For 14 films with (0001) faces, the table gives the minimum direct gap, mean nearest-neighbour distance and ionisation energy. The calculations used PBEsol as implemented in GPAW 26.7.0.

| crystal | crystal structure | film | minimum direct gap (eV) | mean nearest-neighbour distance (Å) | ionisation energy (eV) |
|---|---|---|---|---|---|
| Te(0001) | P3_221 | 11.9 Å | 0.50 | 3.0418 | 5.2 |
| CaMg2Bi2(0001) | P-3m1 | 22.8 Å | 0.65 | 2.9587 | 3.8 |
| RbMo3Te3(0001) | P6_3/m | 4.6 Å | 0.16 | 2.7731 | 4.5 |
| Li3Bi(0001) | P6_3/mmc | 8.5 Å | 0.97 | 2.7149 | 3.0 |
| GaAs(0001) | R-3m | 6.7 Å | 1.08 | 2.3968 | 4.5 |
| In2O3(0001) | P3_121 | 9.8 Å | 0.56 | 2.0767 | 6.9 |
| Sn3N4(0001) | P6_3/m | 6.9 Å | 0.22 | 2.0574 | 5.3 |
| Si3F(0001) | – | 10 Å, H-capped, F at the surface | 0.95 | 1.9844 | 6.4 |
| MgGeO3(0001) | R-3 | 9.2 Å | 3.96 | 1.9034 | 5.9 |
| TiZnO3(0001) | R-3 | 18.4 Å | 3.11 | 1.8974 | 6.5 |
| Ge15P2N18(0001) | – | 8 Å, P at the surface | 1.01 | 1.8392 | 5.8 |
| Al2O3(0001) | R-3c | 6.5 Å | 5.11 | 1.7903 | 7.0 |
| C5S2O8(0001) | – | 8 Å, S at the surface | 2.51 | 1.4101 | 6.1 |
| CO2(0001) | – | 8 Å, O at the surface | 5.58 | 1.3317 | 9.2 |

The ionisation energy tends to fall as the mean nearest-neighbour distance rises. For In2O3(0001) and Ge15P2N18(0001) the order is not as expected. In2O3(0001) has a larger mean nearest-neighbour distance (2.0767 Å against 1.8392 Å) and a higher ionisation energy (6.9 eV against 5.8 eV). Te(0001) has the largest mean nearest-neighbour distance, at 3.0418 Å, and CO2(0001) the smallest, at 1.3317 Å.